Calculations with PBEsol, carried out in Quantum ESPRESSO, give the transverse speed of sound and volume per atom of the 6 crystals of space group Fmm2 listed below.

| crystal | transverse speed of sound (km/s) | volume per atom (Å³) |
|---|---|---|
| Cs2SnBr3Cl3 | 1.228 | 33.1 |
| Mg2Cd2Te3Se | 1.664 | 32.0 |
| Si2GeSn | 2.825 | 25.2 |
| Si3Sn | 3.162 | 24.5 |
| Si2SnC | 3.534 | 18.5 |
| Si3Ge | 3.814 | 21.8 |

At one end of the range lies Cs2SnBr3Cl3, with a volume per atom of 33.1 Å³. At the other lies Si2SnC, with 18.5 Å³. On the whole, a larger volume per atom goes with a lower transverse speed of sound in this table. Si3Ge and Si2SnC run against this tendency: the volume per atom of Si3Ge is larger (21.8 Å³ against 18.5 Å³), yet its transverse speed of sound is higher (3.814 km/s against 3.534 km/s).